### Table of maximum shift of a host atom and outward shift of the neighbours for point defects in crystals that contain lead

The table gives calculated values for 10 point defects in crystals that contain lead. It shows the maximum shift of a host atom and outward shift of the neighbours. We used SevenNet-0 in SevenNet for all of them.

```
crystal        crystal structure                                               defect  max. shift of a host atom (Å)  mean outward shift of neighbours (Å)
HfTiPb2O6                   Pmm2                  Hf-on-Ti antisite, cell of 40 atoms                          0.123                                 0.084
Hf4Ni4Si3Pb                P-43m           Hf vacancy (site 1 of 2), cell of 23 atoms                          0.136                                -0.136
TaAlPb2O6                 P4/mmm           O vacancy (next to 2 Ta), cell of 29 atoms                          0.151                                 0.076
Sn2Pb3Te4Se                  R3m           Pb vacancy (site 2 of 3), cell of 29 atoms                          0.163                                 0.105
Pb2SeS                      P2/m           Pb vacancy (site 2 of 4), cell of 23 atoms                          0.181                                 0.119
Pb2TeSe                       Pm           Pb vacancy (site 1 of 6), cell of 23 atoms                          0.194                                 0.093
BaPbSeS                      R3m                         Pb vacancy, cell of 27 atoms                          0.222                                 0.170
TaNbAl2Pb4O12             I4/mmm  O vacancy (next to 1 Al and 1 Nb), cell of 39 atoms                          0.275                                 0.249
Al2SnPbO6                     R3                  Al-on-Pb antisite, cell of 40 atoms                          0.510                                -0.358
Ge7Pb                       P3m1                         Pb vacancy, cell of 31 atoms                          0.828                                -0.601
```

The outward shift of the neighbours is largest for the O vacancy in TaNbAl2Pb4O12, at 0.249 Å. It is smallest for the Pb vacancy in Ge7Pb, at -0.601 Å. For these crystals, the maximum shift of a host atom does not follow the outward shift of the neighbours in any clear way. Taking only the 4 crystals that contain selenium, the mean outward shift of the neighbours is 0.122 Å. Taking all the others, it is -0.114 Å.